Below you will find mean nearest-neighbour distance and density of 13 crystals of space group P3m1 that contain arsenic. The numbers come from PBE calculations run in VASP. The average atomic mass needs no calculation of this kind, since the formula fixes it.

```
crystal      mean nearest-neighbour distance (Å)  density (g/cm³)  mean atomic mass (u)
Al4B4As3N5                                  1.81            3.945                    28
AlInAsP                                     2.46            4.123                    62
Al3Ga3As5P                                  2.46            4.154                    58
Al2GaBAs4                                   2.34            4.252                    54
YGaAs2                                      2.58            4.396                    77
AlInBAs3                                    2.33            4.703                    63
GaInAsP                                     2.46            4.806                    73
AlInAsN                                     2.12            4.939                    58
Al2BiAs                                     2.57            4.996                    84
In8Sb3As2P3                                 2.67            5.137                    95
In3SbAsP                                    2.67            5.150                    95
Ga3InSb3As                                  2.65            5.283                    96
Ga2BiAs                                     2.58            6.175                   106
```

Sorting by density mostly sorts by mean atomic mass as well: crystals with a higher density generally show a higher mean atomic mass. AlInAsN and YGaAs2 are a case where it does not hold. AlInAsN has 4.939 g/cm³ for density and YGaAs2 has 4.396 g/cm³, yet the mean atomic mass of AlInAsN is lower, at 58 u against 77 u. Why is YGaAs2 less dense than AlInAsN despite its heavier atoms? Each atom occupies more space, 29.13 Å³ compared with 19.39 Å³, and that outweighs the extra mass. For density, the range runs from 3.945 g/cm³ for Al4B4As3N5 up to 6.175 g/cm³ for Ga2BiAs.